Calculations with r2SCAN, performed in the unnamed code, provide the band gap and density of 14 crystals of four elements, which are shown in the table.

| crystal | structure | band gap (eV) | density (g/cm³) |
|---|---|---|---|
| CoPt3SiGe3 | Pm | 0.0 | 12.2 |
| CoCu2Au3Sn6 | P-3m1 | 0.0 | 10.1 |
| CoNiSiGe | Pmn2_1 | 0.0 | 7.3 |
| Ca2AgAuSb4 | P-4m2 | 0.0 | 7.1 |
| LaZnSbSe | P4/nmm | 0.0 | 6.3 |
| Al6Ni2CuPt | P3m1 | 0.0 | 6.2 |
| Zn3GaInO6 | R3m | 1.6 | 6.1 |
| TiNbRu2O8 | Cmmm | 0.0 | 6.0 |
| YCuSO | P4/nmm | 1.9 | 5.5 |
| LiTl2SbI6 | Fm-3m | 2.0 | 5.3 |
| AlAgSiTe4 | I-4 | 1.5 | 5.1 |
| YV2AlO8 | I-4 | 2.4 | 4.5 |
| Ga5InAsP5 | Cm | 0.8 | 4.4 |
| Al6SbAsP4 | Cm | 1.5 | 3.0 |

As a rule, though not without exceptions, the crystals whose density is higher are those whose band gap is smaller. A case that does not fit is that of YCuSO and Ga5InAsP5. The density is 5.5 g/cm³ for YCuSO and 4.4 g/cm³ for Ga5InAsP5, and the band gap is 1.9 eV and 0.8 eV, so the crystal with the higher density here has the larger band gap. Of the crystals listed, 3 contain cobalt. Their mean density is 9.9 g/cm³, while the mean for all others is 5.4 g/cm³.